Listed below are 10 crystals that contain tantalum together with their density of states near the Fermi level, formation energy and volume per atom, as obtained from calculations with PBEsol in VASP 6.6.1. The mean atomic mass in the table is not a calculated result but follows directly from the chemical formula.

| crystal | structure | DOS within 0.2 eV of the Fermi level (states/eV per atom) | mean atomic mass (u) | formation energy (eV/atom) | volume per atom (Å³) |
|---|---|---|---|---|---|
| TaSi4Ge5 | I-4m2 | 0.44 | 65.6 | 0.3065 | 21.9 |
| TaW2Mo3 | Pm | 0.45 | 139.4 | -0.0640 | 15.8 |
| Ta3NbSi4 | Pmmm | 0.41 | 93.5 | -0.3312 | 15.5 |
| Ti2Ta2NbIr5 | P4/mmm | 0.78 | 151.2 | -0.6905 | 15.2 |
| TaRh3 | Cu3Au type | 0.52 | 122.4 | -0.6203 | 14.2 |
| ZrTaCo4Si4 | C2/m | 0.49 | 62.0 | -0.7339 | 12.8 |
| Hf3TaC4 | P4/mmm | 0.18 | 95.6 | -0.9634 | 11.9 |
| Ta4CrC5 | R-3m | 0.36 | 83.6 | -0.4975 | 10.5 |
| TaNb2VN4 | R-3m | 0.58 | 59.2 | -1.1543 | 10.0 |
| TaB2 | R-3m | 0.11 | 67.5 | -0.6987 | 9.7 |

Crystals with a higher formation energy tend to have a larger volume per atom as well, although the relation is not strict. The trend does not hold for all pairs. The formation energy of Ta4CrC5 is higher than that of Ti2Ta2NbIr5 (-0.4975 eV/atom against -0.6905 eV/atom), but its volume per atom is smaller (10.5 Å³ against 15.2 Å³). The formation energy ranges from -1.1543 eV/atom for TaNb2VN4 to 0.3065 eV/atom for TaSi4Ge5. Although the formation energy of Ti2Ta2NbIr5 (-0.6905 eV/atom) is close to that of TaB2 (-0.6987 eV/atom), the two differ clearly in volume per atom, with 15.2 Å³ against 9.7 Å³. Separating out the 3 crystals that contain silicon gives a mean formation energy of -0.2529 eV/atom for this subset and -0.6698 eV/atom for the others.